For 9 crystals that contain iridium, the table gives the elastic constant C12, minimum optical phonon frequency and formation energy as PET-OMat-S calculations in UPET 0.3.1 yield them. Unlike the other columns, the mean atomic mass needs no calculation, since the formula fixes it.

| crystal | structure | C12 (GPa) | min. optical phonon at Γ (cm⁻¹) | formation energy (eV/atom) | mean atomic mass (u) |
|---|---|---|---|---|---|
| Y4MgScIr2 | R-3m | 64.2 | -42.7 | -0.3507 | 101.17 |
| TlIr2Si2 | P-3m1 | 128.1 | -37.2 | 0.0156 | 129.00 |
| SrIrAs | P6_3/mmc | 112.5 | 48.0 | -0.6787 | 118.25 |
| ZnIrP2 | R3m | 110.8 | 49.5 | -0.1502 | 79.89 |
| Ir3Ru4 | R-3m | 184.4 | 64.0 | 0.0094 | 140.13 |
| Co2AgIr | P4/mmm | 132.5 | 89.7 | 0.3679 | 104.49 |
| Be2AlGaIr4 | R-3m | 160.2 | 95.0 | -0.6256 | 110.45 |
| CuIr | WC type | 192.6 | 95.1 | 0.1122 | 127.88 |
| LiIrS2 | P-3m1 | 63.9 | 156.3 | -0.7569 | 65.82 |

The table shows a tendency for the mean atomic mass to increase along with the elastic constant C12. One exception involves Co2AgIr and SrIrAs. Although Co2AgIr has the higher elastic constant C12, with 132.5 GPa against 112.5 GPa, its mean atomic mass of 104.49 u is lower than that of SrIrAs, 118.25 u. With almost equal elastic constant C12 (112.5 GPa for SrIrAs, 110.8 GPa for ZnIrP2), the two crystals still reach quite different values of mean atomic mass, 118.25 u and 79.89 u. The table lists imaginary phonon frequencies as negative numbers. Any negative entry therefore marks a structure that is not stable in the form given.